## Films with (11-20) faces: density of states near the Fermi level and work function

PBE calculations in CP2K give the density of states near the Fermi level and work function of the 15 films with (11-20) faces listed here.

| crystal | crystal structure | film | DOS within 0.2 eV of the Fermi level (states/eV per atom) | work function (eV) |
|---|---|---|---|---|
| LaScH4(11-20) | R-3m | 7.3 Å | 0.308 | 1.98 |
| TiNbC(11-20) | P3m1 | 7.7 Å | 0.828 | 3.20 |
| Sc2Al5(11-20) | – | 10 Å, Sc at the surface | 0.931 | 3.26 |
| Zr2Hf3W5C5(11-20) | – | 8 Å, Zr at the surface | 0.695 | 3.28 |
| LaCuAg(11-20) | P-6m2 | 6.9 Å | 1.003 | 3.45 |
| Li6AlGa2In(11-20) | – | 9 Å, Al at the surface | 0.282 | 3.79 |
| LiPt(11-20) | WC type | 8.3 Å | 0.530 | 3.83 |
| CaSi2(11-20) | – | 12 Å, Ca at the surface | 0.208 | 3.86 |
| Mg2Sc4Al3(11-20) | – | 7 Å, Mg at the surface | 1.133 | 4.06 |
| TiAs(11-20) | P6_3/mmc | 9.1 Å | 0.787 | 4.11 |
| TaNbSi(11-20) | P3m1 | 8.4 Å | 0.819 | 4.30 |
| Nb3W2Mo(11-20) | P3m1 | 9.1 Å | 0.874 | 4.46 |
| TaN(11-20) | WC type | 8.9 Å | 0.520 | 4.53 |
| CoAuAs2(11-20) | P-3m1 | 3.8 Å | 0.528 | 4.57 |
| Si4GeC(11-20) | P3m1 | 7.3 Å | 0.185 | 4.72 |

Here the work function says little about the density of states near the Fermi level. Si4GeC(11-20) has the largest work function, 4.72 eV, and LaScH4(11-20) the smallest, 1.98 eV. The 3 crystals that contain scandium have a mean work function of 3.10 eV, the others one of 4.01 eV.